# Point defects in crystals that contain titanium, computed distance to the site's neighbours, density of states near the Fermi level and change in volume per atom

The table lists distance to the site's neighbours, density of states near the Fermi level and change in volume per atom for 12 point defects in crystals that contain titanium, calculated with LDA in VASP.

| crystal | crystal structure | defect | mean distance to neighbours (Å) | DOS within 0.4 eV of the Fermi level (states/eV per atom) | change in volume (%) |
|---|---|---|---|---|---|
| TiVO4 | Pmn2_1 | 12.5% Cl | 2.412 | 0.4 | 8.96 |
| MgTiB4 | P6/mmm | 25% C | 1.677 | 0.2 | −4.43 |
| TiTaCo6 | P4/mmm | Mo-doped, cell of 32 atoms | 2.476 | 1.1 | −0.53 |
| Ti3Co3Si2Ge | P-62m | 25% As | 2.487 | 0.8 | 0.56 |
| ZrTiW2Si4 | Pmm2 | Sb-doped, cell of 32 atoms | 2.900 | 0.6 | 1.93 |
| TiTaNbC3 | I4mm | W-doped, cell of 30 atoms | 2.175 | 0.3 | −0.54 |
| TiPdPt2Si4 | Pm | 25% Sb | 2.755 | 0.6 | 8.78 |
| TiVSi2 | Pmmm | 12.5% W | 2.702 | 0.7 | 0.96 |
| TiMo3N4 | P-3m1 | 25% S | 2.406 | 0.5 | 10.29 |
| ZrTiN2 | R-3m | 14.3% Pb | 2.409 | 0.4 | 3.08 |
| Ti3Hg | Cu3Au type | Cd-doped, cell of 32 atoms | 2.851 | 1.3 | 0.05 |
| Ti2Nb2CN3 | I4/mmm | O-doped, cell of 32 atoms | 2.254 | 0.4 | 0.31 |

Distance to the site's neighbours ranges from 1.677 Å for MgTiB4 with 25% C to 2.900 Å for Sb-doped ZrTiW2Si4. As a rule, the distance to the site's neighbours is larger in crystals whose density of states near the Fermi level is higher. An exception: Mo-doped TiTaCo6 has a higher density of states near the Fermi level than Sb-doped ZrTiW2Si4 (1.1 states/eV per atom, 0.6 states/eV per atom), while its distance to the site's neighbours of 2.476 Å is smaller than the 2.900 Å of Sb-doped ZrTiW2Si4.